## Table of calculated formation energy and refractive index: crystals that contain yttrium

The table lists the formation energy and refractive index of 14 crystals that contain yttrium, calculated with PBE in Quantum ESPRESSO.

\begin{tabular}{lrr}
\hline
crystal & formation energy (eV/atom) & long-wavelength refractive index \\
\hline
Y2InN3 (P-3m1) & -1.056 & 3.018 \\
YScAlInN4 (Pmm2) & -0.940 & 2.905 \\
YAlN2 (R-3m) & -1.247 & 2.834 \\
Y2Te2Se (P-6m2) & -1.385 & 2.735 \\
YAlN2 (P-4m2) & -1.194 & 2.518 \\
YBe2N2Cl (P-6m2) & -0.962 & 2.497 \\
YAl2GaN4 (P3m1) & -1.021 & 2.440 \\
YAlN2 (C2/m) & -1.314 & 2.435 \\
YAlGaN3 (Cm) & -1.091 & 2.419 \\
Ba2YNbO6 (Fm-3m) & -3.104 & 2.191 \\
YTaO4 (P2/c) & -3.253 & 2.143 \\
Y2O3 (P-3m1) & -3.522 & 2.101 \\
LuYO3 (P3m1) & -3.549 & 2.080 \\
YClO (P4/nmm) & -3.096 & 2.061 \\
\hline
\end{tabular}

The refractive index ranges from 2.061 for YClO to 3.018 for Y2InN3. The table shows a tendency for the formation energy to increase along with the refractive index. Counter to this tendency, the formation energy of YAlN2 (R-3m) (-1.247 eV/atom) is lower than that of YAl2GaN4 (-1.021 eV/atom), even though the refractive index of YAlN2 (R-3m) is higher (2.834 vs 2.440). Averaged over the 5 crystals that contain oxygen, the refractive index is 2.115, compared with 2.645 for the rest.